Calculations with WC in SIESTA yielded the volume per atom, band gap and density of 13 crystals that contain zinc, which are listed below. The mean atomic mass listed in the table follows from the composition and requires no calculation.

| crystal | volume per atom (Å³) | band gap (eV) | mean atomic mass (u) | density (g/cm³) |
|---|---|---|---|---|
| ZnCO3 (R-3c) | 9.303 | 3.757 | 25.1 | 4.5 |
| Mg3ZnO4 (R-3m) | 9.554 | 3.297 | 25.3 | 4.4 |
| Ba2ZnB2O6 (R-3m) | 12.300 | 3.731 | 41.6 | 5.6 |
| MgZn3O4 (Amm2) | 12.350 | 1.380 | 35.6 | 4.8 |
| Zn3MoN4 (P2_1) | 12.360 | 0.357 | 43.5 | 5.8 |
| KZnF3 (cubic perovskite) | 13.407 | 4.125 | 32.3 | 4.0 |
| ZnCd3O4 (P-43m) | 14.992 | 0.000 | 58.3 | 6.5 |
| CaZn2Cu3 (Cmmm) | 15.363 | 0.000 | 60.2 | 6.5 |
| ZnS (P4_2/mnm) | 20.725 | 2.404 | 48.7 | 3.9 |
| Zn5TeSeS3 (Imm2) | 21.258 | 1.237 | 63.0 | 4.9 |
| Zn3Pb3Se4S2 (P4mm) | 23.498 | 0.000 | 99.8 | 7.1 |
| Zn3CdSe4 (P-43m) | 24.410 | 1.065 | 78.1 | 5.3 |
| ZnHg3Se4 (P3m1) | 27.643 | 0.000 | 122.9 | 7.4 |

In general, a higher density is accompanied by a smaller band gap. An exception is ZnCO3: its density (4.5 g/cm³) is higher than that of ZnS (3.9 g/cm³), yet its band gap (3.757 eV) is larger than that of ZnS (2.404 eV). Averaged over the 4 crystals that contain selenium, the density is 6.2 g/cm³, and over the others 5.1 g/cm³. Among the crystals considered, ZnHg3Se4 has the highest density (7.4 g/cm³) and ZnS the lowest (3.9 g/cm³).

Calculations of this kind do not establish whether all of these crystals can be made, and some of them exist only on paper.